**A table of crystals of three elements with their effective hole mass and minimum direct gap**

This table holds calculated effective hole mass and minimum direct gap for 12 crystals of three elements. The method was LDA, run in SIESTA 5.4.2. Before these calculations, each crystal structure had been relaxed with rVV10. Bear in mind that the mean atomic mass is not a computed value. The formula fixes it.

| crystal | hole mass (mₑ) | minimum direct gap (eV) | mean atomic mass (u) |
|---|---|---|---|
| V2MoO8 (Cm) | 2.7 | 1.2 | 29.62 |
| WMo3O12 (Pm) | 1.7 | 2.2 | 41.48 |
| In2SiS3 (P-1) | 0.5 | 1.7 | 58.98 |
| CdSn5O6 (Pm) | 1.2 | 1.4 | 66.83 |
| CdSn5S6 (Pm) | 0.4 | 0.8 | 74.86 |
| BaSnBr4 (P4/nmm) | 1.0 | 2.6 | 95.94 |
| Bi4Se3S3 (Pm) | 1.3 | 1.0 | 116.90 |
| WMo3Te8 (Imm2) | 1.4 | 0.9 | 124.37 |
| WMo3Te8 (Pmm2) | 1.3 | 0.9 | 124.37 |
| Pb2SeS (Amm2) | 0.2 | 0.9 | 131.36 |
| WMoTe4 (Pmmn) | 1.3 | 0.9 | 131.70 |
| GeBi2Te4 (R-3m) | 0.1 | 0.5 | 143.00 |

Compare the mean atomic mass with the minimum direct gap. In most cases the crystal whose mean atomic mass is higher has the smaller minimum direct gap. Compare BaSnBr4 and V2MoO8. BaSnBr4 has the higher mean atomic mass, 95.94 u against 29.62 u. But its minimum direct gap, 2.6 eV, is larger than the 1.2 eV of V2MoO8. For the 4 crystals that contain tellurium, the minimum direct gap averages 0.8 eV. For all the others it averages 1.5 eV. The minimum direct gap ranges from 0.5 eV for GeBi2Te4 to 2.6 eV for BaSnBr4.